## Computed volume per atom and density of crystals that contain sulfur

For 9 crystals that contain sulfur, the volume per atom and density given here were obtained from calculations with PBE, performed in VASP. The mean atomic mass given in the table is not a result of the calculations. It follows directly from the chemical formula.

```
crystal      structure  volume per atom (Å³)  mean atomic mass (u)  density (g/cm³)
Hf2P2S           P-3m1                 19.21                    90              7.8
Hg8Te3Se2S3       P4mm                 36.14                   140              6.4
In5S5Cl         P2_1/m                 25.18                    70              4.6
TaBiS5              Pm                 30.41                    79              4.3
NbCu3S4          P-43m                 21.28                    51              4.0
Y4P2S3           P-6m2                 24.79                    57              3.8
Al2CuAgS4          I-4                 20.14                    44              3.6
CsAlS2           Fd-3m                 33.22                    56              2.8
Na6CS            P-6m2                 21.86                    23              1.7
```

As a rule, though with some deviations, the crystals whose mean atomic mass is higher are also those whose density is higher. One deviation concerns Hg8Te3Se2S3 and Hf2P2S. The mean atomic mass is higher for Hg8Te3Se2S3, at 140 u against 90 u, but the density of Hg8Te3Se2S3, 6.4 g/cm³, is lower than that of Hf2P2S, 7.8 g/cm³. The lower density of Hg8Te3Se2S3 compared with Hf2P2S, despite its heavier atoms, follows from its greater volume per atom, 36.14 Å³ as opposed to 19.21 Å³. Density being mean atomic mass over volume per atom, the additional space more than compensates for the greater mass.